What follows is a set of 13 films with (110) faces, with the surface energy and work function of each worked out by calculation with PW91 in SIESTA.

| crystal | crystal structure | film | surface energy (J/m²) | work function (eV) |
|---|---|---|---|---|
| SnSb(110) | P4/mmm | 8.7 Å | 0.41 | 3.86 |
| Au(110) | bcc | 4.7 Å | 1.12 | 5.33 |
| ZrNi(110) | Cmcm | 9.4 Å | 2.15 | 2.30 |
| Ti2CN(110) | P4/mmm | 6.4 Å | 1.52 | 3.37 |
| ZnCdO2(110) | P4/mmm | 6.8 Å | 0.61 | 4.55 |
| Cu(110) | fcc | 10.1 Å | 1.93 | 4.19 |
| Al2Pt(110) | antifluorite | 12.6 Å | 1.38 | 4.32 |
| NiW(110) | P4/mmm | 11.3 Å | 2.91 | 3.92 |
| Ni2CuIr(110) | Pmmm | 4.2 Å | 2.28 | 4.95 |
| Co2NiIr(110) | Pmmm | 8.4 Å | 2.35 | 4.88 |
| ScAg(110) | CsCl type | 7.3 Å | 1.26 | 3.06 |
| AgAu(110) | P4/mmm | 6.2 Å | 1.14 | 4.43 |
| TiW4(110) | C2/m | 8.4 Å | 3.51 | 3.95 |

There is no obvious pattern linking the work function to the surface energy in this set. SnSb(110) (3.86 eV) and NiW(110) (3.92 eV) are a near match in work function. In surface energy, however, they stand well apart, at 0.41 J/m² and 2.91 J/m². Averaged over the 4 crystals that contain nickel, the surface energy is 2.42 J/m². For the others, it is 1.43 J/m².